For 17 crystals that contain scandium, the table reports the band gaps. These are calculated values: Quantum ESPRESSO was used with LDA throughout. All crystal structures in this set come from an earlier relaxation with r2SCAN. Unlike the other columns, the mean atomic mass was not calculated but taken from the formula of each crystal.

```
crystal     structure  mean atomic mass (u)  band gap (eV)
ScHfSn         P4/nmm                   114          0.000
Sc2GaInSe6         R3                    75          0.895
YScInN3          Imm2                    48          1.098
YSc2In2N5         R3m                    48          1.123
Y3Sc2InN6       P-3m1                    46          0.421
Sc3In2N5          R3m                    43          1.016
ScAlGeO          R-3m                    40          0.000
LaSc2AlN4       I-4m2                    39          0.000
Sc4InN5          R-3m                    36          0.378
Sc5InN6          P2/m                    35          0.445
Sc2AlSi2       P4/mbm                    35          0.000
Sc2C            Fd-3m                    34          0.000
YSc4N5         I4/mmm                    34          0.000
Sc6AlInN8          P2                    33          0.654
Sc3AlN4          C2/m                    27          0.207
MgSc2O4        I4/mmm                    25          2.400
Sc3Si2N3O4      I-4m2                    25          1.403
```

The mean band gap is 1.268 eV for the 3 crystals that contain oxygen and 0.446 eV for all the others. The mean atomic mass does not follow the band gap in any clear way here.